Table 1 gives calculated values of density of states near the Fermi level and Fermi velocity for 8 crystals that contain copper. The calculations used PBE and were run in VASP. The geometries used here come from an earlier relaxation with PBEsol.

```
crystal	structure	DOS within 0.2 eV of the Fermi level (states/eV per atom)	mean Fermi velocity (×10⁵ m/s)
LiCuO2	P3m1	1.1	1.25
GaCuO2	R3m	0.4	1.81
CoCu3	Cmmm	0.7	3.45
LaCdCuAu	F-43m	0.9	4.51
CuPt	Amm2	0.8	4.59
Cu2AuSn	P-6m2	0.4	9.70
In2CuAg	Pmm2	0.3	9.75
InCuSn	Amm2	0.3	11.06
```

Crystals with a higher Fermi velocity tend to have a lower density of states near the Fermi level. One exception concerns CuPt and GaCuO2. Of the two, CuPt has the higher Fermi velocity, at 4.59 ×10⁵ m/s compared with 1.81 ×10⁵ m/s. Its density of states near the Fermi level of 0.8 states/eV per atom is nevertheless higher than the 0.4 states/eV per atom found for GaCuO2.